## Crystals that contain rhodium: calculated density of states near the Fermi level, density and mean nearest-neighbour distance

The table lists the density of states near the Fermi level, density and mean nearest-neighbour distance of 10 crystals that contain rhodium, calculated with PBE in CP2K 2026.2.

| crystal | DOS within 0.2 eV of the Fermi level (states/eV per atom) | density (g/cm³) | mean nearest-neighbour distance (Å) |
|---|---|---|---|
| LiRh2Si2 (P4/mbm) | 0.240 | 6.51 | 2.5116 |
| LaRhGe3 (I4mm) | 0.326 | 7.41 | 2.6150 |
| Al2CuRh (Heusler) | 0.361 | 6.73 | 2.6037 |
| Al4Rh3 (Cm) | 0.383 | 6.49 | 2.5178 |
| Al2Rh (P4/mmm) | 0.421 | 5.09 | 2.5555 |
| YRh2Ge2 (I4/mmm) | 0.514 | 8.15 | 2.6145 |
| AlRh (C2/m) | 0.517 | 7.69 | 2.5778 |
| InRh (CsCl type) | 0.582 | 10.53 | 2.8144 |
| LuRh2 (cubic Laves) | 0.625 | 12.05 | 2.7998 |
| CeRh2P2 (P4/nmm) | 1.129 | 8.09 | 2.5364 |

The mean nearest-neighbour distance ranges from 2.5116 Å for LiRh2Si2 to 2.8144 Å for InRh. Crystals with a larger mean nearest-neighbour distance tend to have a higher density. An exception appears when Al2CuRh is compared with CeRh2P2. With a mean nearest-neighbour distance of 2.6037 Å against 2.5364 Å, Al2CuRh has the larger mean nearest-neighbour distance, while its density (6.73 g/cm³) is lower than that of CeRh2P2 (8.09 g/cm³). A similar exception appears for Al2Rh relative to LiRh2Si2. Its mean nearest-neighbour distance is larger (2.5555 Å against 2.5116 Å), while its density is lower (5.09 g/cm³ against 6.51 g/cm³).